# Band gap and effective electron mass of crystals that contain phosphorus

Values of band gap and effective electron mass for 14 crystals that contain phosphorus. They were calculated in CP2K 2026.2 with rev-vdW-DF2. The calculations use structures relaxed beforehand with PBEsol. The mean atomic mass is given for reference. It follows directly from the formula.

```
crystal            band gap (eV)  mean atomic mass (u)  electron mass (mₑ)
Sn4P4I3Br (Cm)               0.3                  88.3               0.455
Sn2P2IBr (Cm)                0.3                  84.4               0.356
Sn4P4IBr3 (P1)               0.3                  80.4               0.329
SnPBr (Cm)                   0.3                  76.5               0.313
AlGa3SbAs2P (Cm)             0.4                  67.3               0.073
Al2Ga2SbAs2P (Cm)            0.5                  62.0               0.088
AlGaIn3P5 (Imm2)             1.1                  59.6               0.099
K4Mg4Sb3P (I4mm)             1.2                  54.2               0.147
AlInP2 (P3m1)                1.4                  50.9               0.364
K2Mg2SbP (Imma)              1.3                  46.6               0.151
GaAlP2 (P3m1)                1.5                  39.7               0.281
ScAlP2 (P3m1)                1.6                  33.5               0.768
AlBP2 (P3m1)                 0.4                  24.9               0.292
B2PN (P-4m2)                 0.5                  16.7               0.283
```

Effective electron mass ranges from 0.073 mₑ for AlGa3SbAs2P to 0.768 mₑ for ScAlP2. There is no clear link between band gap and effective electron mass here. The 4 crystals that contain antimony have a mean effective electron mass of 0.115 mₑ. The others have a mean effective electron mass of 0.354 mₑ.